None of the numbers in this table were measured. They are the maximum zone-centre phonon frequencies without LO shift of 13 crystals of space group P3m1 that contain nitrogen, computed with MACE-MPA-0 in MACE 0.3.16. The mean atomic mass in the table is not a result of the calculations. It follows directly from the chemical formula.

```
crystal      mean atomic mass (u)  max. phonon at Γ, no LO shift (cm⁻¹)
AlInB2N4                       27                                1091.4
ScIn2BN4                       43                                1035.2
Y2Al3BN6                       29                                1025.8
AlB3Sb2N2                      41                                 930.4
ScAl5N6                        22                                 796.6
Ga4In4As5N3                    72                                 658.5
YGa4InN6                       47                                 654.5
GaIn3N4                        59                                 617.3
ZrNb2VN4                       48                                 606.2
Al3Sb3As4N2                    64                                 574.7
Hf2Nb3VN6                      64                                 512.9
NbMoN                          68                                 495.4
ZrMoN                          67                                 366.6
```

No crystal here exceeds AlInB2N4 in maximum zone-centre phonon frequency without LO shift, which reaches 1091.4 cm⁻¹, and none falls below ZrMoN, at 366.6 cm⁻¹. Crystals with a higher maximum zone-centre phonon frequency without LO shift tend to have a lower mean atomic mass. The tendency does not hold everywhere. Compared with Al3Sb3As4N2, Ga4In4As5N3 has a higher maximum zone-centre phonon frequency without LO shift (658.5 cm⁻¹ against 574.7 cm⁻¹) but a higher mean atomic mass (72 u against 64 u). Although Ga4In4As5N3 and YGa4InN6 share almost the same maximum zone-centre phonon frequency without LO shift, 658.5 cm⁻¹ and 654.5 cm⁻¹, the mean atomic mass of Ga4In4As5N3 is 72 u and that of YGa4InN6 is 47 u.